### Table of Poisson's ratio, density and elastic constant C44 for crystals with the Heusler structure

PBEsol calculations in Quantum ESPRESSO gave the Poisson's ratio, density and elastic constant C44 listed here for 13 crystals with the Heusler structure.

```
crystal  Poisson's ratio  density (g/cm³)  C44 (GPa)
AlRu2W              0.40            12.28      127.6
V2RuW               0.30            11.81      104.1
RuWSi2              0.37            10.79       57.1
TiV2W               0.37             9.68       48.7
Mg2AuAs             0.30             7.27       29.0
LiGa2Ru             0.34             7.68       95.1
TaNi2Pb             0.41            14.12       65.7
AlGaCo2             0.29             7.88      142.9
Li2MgTl             0.23             5.45       39.2
MgCdAg2             0.37             8.22       58.3
TiAlCu2             0.31             6.36      110.4
LiAl2Ru             0.29             5.04      106.8
Ba2AuP              0.26             7.14       21.8
```

The density ranges from 5.04 g/cm³ for LiAl2Ru to 14.12 g/cm³ for TaNi2Pb. Crystals with a higher density mostly have a higher Poisson's ratio as well. Compare AlGaCo2 and TiAlCu2: the density of AlGaCo2 is higher (7.88 g/cm³ against 6.36 g/cm³), but its Poisson's ratio is lower (0.29 against 0.31). Likewise, V2RuW has a higher density than MgCdAg2 (11.81 g/cm³ against 8.22 g/cm³), yet its Poisson's ratio is lower, at 0.30 against 0.37. Of the crystals, 3 contain lithium. Their mean density is 6.06 g/cm³, against 9.55 g/cm³ for the others.